# Minimum optical phonon frequency and volume per atom of crystals of space group P-43m that contain arsenic from calculation

Using SIESTA with LDA, we calculated the minimum optical phonon frequency and volume per atom of 6 crystals of space group P-43m that contain arsenic, and the results are collected in the table.

```
crystal   min. optical phonon at Γ (cm⁻¹)  volume per atom (Å³)
In4As3P                              52.4                27.151
Ga3InAs4                             60.5                23.821
Y2Mg3As4                             65.2                27.873
Al3InAs4                             69.1                23.839
In4AsN3                              83.5                18.050
InB3As4                              90.7                16.901
```

Y2Mg3As4 has the largest volume per atom in the table, at 27.873 Å³, and InB3As4 the smallest, at 16.901 Å³. Across the table, minimum optical phonon frequency mostly falls as volume per atom increases, so a larger volume per atom tends to mean a lower minimum optical phonon frequency. For Y2Mg3As4 (volume per atom 27.873 Å³, minimum optical phonon frequency 65.2 cm⁻¹) and In4As3P (volume per atom 27.151 Å³, minimum optical phonon frequency 52.4 cm⁻¹), the tendency fails: the larger volume per atom belongs to Y2Mg3As4, yet its minimum optical phonon frequency is higher. With LDA, volumes tend to come out slightly too small and densities slightly too high.